Calculated work function and density of states near the Fermi level of films that contain tantalum

Calculations with PBE+rVV10L, carried out in VASP, provide the work function and density of states near the Fermi level of the 7 films that contain tantalum listed below. The crystal structures used here had previously been relaxed with PBEsol.

| crystal | crystal structure | film | work function (eV) | DOS within 0.2 eV of the Fermi level (states/eV per atom) |
|---|---|---|---|---|
| TiTaSi(001) | – | 7 Å, Ta at the surface | 4.739 | 1.128 |
| Ta2CoRu(110) | P4/mmm | 8.5 Å | 4.527 | 0.933 |
| TaNb3N4(10-10) | – | 10 Å, Ta at the surface | 4.221 | 0.456 |
| ScTaGa2As2(110) | F222 | 8.8 Å | 4.021 | 0.303 |
| TaNb(100) | – | 10 Å, Nb at the surface | 3.790 | 0.892 |
| TaNbN(100) | P4/nmm | 7.8 Å | 3.778 | 0.751 |
| TiTa3Nb2(100) | – | 10 Å, Ti at the surface | 3.620 | 0.966 |

Within this set of crystals, the work function shows no evident dependence on the density of states near the Fermi level. The density of states near the Fermi level ranges from 0.303 states/eV per atom for ScTaGa2As2(110) to 1.128 states/eV per atom for TiTaSi(001).